The table lists 9 point defects in crystals that contain sulfur with their change in volume per atom and maximum gap near the Fermi level. Every value comes from my r2SCAN+D3(BJ) calculations in VASP 6.6.1.

| crystal | crystal structure | defect | change in volume (%) | max. gap near the Fermi level (eV) |
|---|---|---|---|---|
| PtSnSe3S | Pm | 25% Al | -4.07 | 0.372 |
| SnS2 | CdI2 type | Pt-doped, cell of 27 atoms | -1.48 | 1.872 |
| BiSBr | Pnma | Pb-doped, cell of 24 atoms | -0.38 | 2.182 |
| MoS2 | R3m | 3.12% As | -0.33 | 0.867 |
| HfS2 | CdI2 type | Cl-doped, cell of 27 atoms | -0.24 | 1.498 |
| In2SeS | P6_3mc | P-doped, cell of 32 atoms | -0.10 | 0.623 |
| W4Te2SeS5 | Cm | 25% Ta | 1.54 | 0.344 |
| Sn2SeS3 | P3m1 | 5.56% I | 2.90 | 0.676 |
| GeS2 | P4_2/nmc | Br-doped, cell of 24 atoms | 3.07 | 1.065 |

In this table, maximum gap near the Fermi level does not follow change in volume per atom in any consistent direction. The spread in change in volume per atom is set by Br-doped GeS2, at 3.07 %, and PtSnSe3S with 25% Al, at -4.07 %.